**Calculated mean nearest-neighbour distance, formation energy and density of states near the Fermi level of crystals of space group Pm-3n**

The table lists the mean nearest-neighbour distance, formation energy and density of states near the Fermi level of 10 crystals of space group Pm-3n, calculated with PBE in VASP. The mean atomic mass is not a result of the calculations but follows from the formula.

```
crystal  mean atomic mass (u)  mean nearest-neighbour distance (Å)  formation energy (eV/atom)  DOS within 0.2 eV of the Fermi level (states/eV per atom)
V3Pt                    86.98                                2.476                       -0.44                                                      1.407
GaMo3                   89.39                                2.557                       -0.16                                                      0.474
V3Si                    45.23                                2.421                       -0.47                                                      1.532
Cr3Ge                   57.15                                2.358                       -0.11                                                      0.784
VGe3                    67.21                                2.624                        0.21                                                      0.563
Cr3Si                   46.02                                2.317                       -0.35                                                      0.712
MoGe3                   78.46                                2.611                        0.26                                                      0.554
Fe3Si                   48.91                                2.319                       -0.26                                                      0.788
NbGe3                   77.70                                2.665                        0.15                                                      1.108
Hf3Ge                  152.03                                2.801                       -0.22                                                      1.178
```

Crystals with a higher mean atomic mass tend to have a larger mean nearest-neighbour distance as well, though not without exceptions. The tendency does not hold for V3Pt compared with VGe3. With mean atomic mass values of 86.98 u and 67.21 u, their mean nearest-neighbour distances are 2.476 Å and 2.624 Å, so the mean nearest-neighbour distance of V3Pt is smaller. A further exception is found for GaMo3 and NbGe3: GaMo3 has the higher mean atomic mass (89.39 u against 77.70 u), yet its mean nearest-neighbour distance is smaller (2.557 Å against 2.665 Å). For Hf3Ge, a mean nearest-neighbour distance of 2.801 Å is obtained, the largest in the table. The smallest, 2.317 Å, is obtained for Cr3Si.